**Change in volume per atom and distance to the site's neighbours of point defects in crystals that contain tellurium**

Here are the change in volume per atom and distance to the site's neighbours I got for 12 point defects in crystals that contain tellurium. All values were calculated in UPET with PET-OMAD-S.

```
crystal       crystal structure                      defect  change in volume (%)  mean distance to neighbours (Å)
Cd3Hg3TeSe5                P3m1                    16.7% In                 1.122                            2.810
Zn2TeSe                    P3m1                      25% Al                 3.673                            2.607
AgPTeS                       Cc                      25% As                -4.454                            2.368
ZnTe                     P6_422                    16.7% Hg                 3.210                            2.940
PtBiTe                    P2_13                     12.5% W                -0.931                            2.511
Mg2Zn2Hg3Te7                 Cm                    14.3% Sb                -0.643                            2.730
Mg2Cd2Te3Se                  Cm                      25% In                 1.622                            2.820
Ag2GeTeS2                  Imm2                      10% Cd                 1.047                            2.615
Mg3Ag2Te4                 P-43m  Se-doped, cell of 36 atoms                -1.387                            2.647
CdTe                   wurtzite                    5.56% Al                -0.579                            2.660
CdPbTe2                    R-3m  Bi-doped, cell of 28 atoms                 0.014                            3.146
Pb4TeSe3                   Cmmm   S-doped, cell of 32 atoms                -1.704                            2.994
```

In terms of distance to the site's neighbours, Bi-doped CdPbTe2 was at the top with 3.146 Å and AgPTeS with 25% As at the bottom with 2.368 Å. Across these crystals, knowing the distance to the site's neighbours told little about the change in volume per atom. I split the table into the 3 crystals that contain silver and the remainder. The mean distance to the site's neighbours was 2.543 Å for the first group and 2.802 Å for the second.